**Calculated bulk modulus, Young's modulus and density for crystals of space group Immm**

Below are bulk modulus, Young's modulus and density of 12 crystals of space group Immm. All values were calculated with PBEsol in GPAW.

\begin{tabular}{lrrr}
\hline
crystal & bulk modulus (GPa) & Young's modulus (GPa) & density (g/cm³) \\
\hline
K5Br2Cl3 & 17.81 & 23.94 & 2.399 \\
Li9BiSb2 & 32.86 & 61.30 & 4.032 \\
YSc2N3 & 193.39 & 350.53 & 5.011 \\
Ge3Se2S & 68.94 & 122.45 & 5.474 \\
SiGeSn2O8 & 228.47 & 295.35 & 6.225 \\
Sc2AlN3 & 220.68 & 387.56 & 4.274 \\
Sc2InN3 & 202.17 & 320.36 & 5.887 \\
ScHfB4 & 234.64 & 531.59 & 7.556 \\
Sn3Se2S & 57.53 & 80.94 & 5.974 \\
Cs2PtS2 & 36.58 & 45.27 & 6.231 \\
K3Na2Cl5 & 20.58 & 28.26 & 2.109 \\
Li9Bi2Sb & 31.45 & 57.93 & 4.597 \\
\hline
\end{tabular}

A higher bulk modulus generally goes with a higher Young's modulus here, though not in every case. One exception: the bulk modulus of SiGeSn2O8 is higher than that of YSc2N3, 228.47 GPa against 193.39 GPa, yet its Young's modulus, 295.35 GPa, is lower than 350.53 GPa.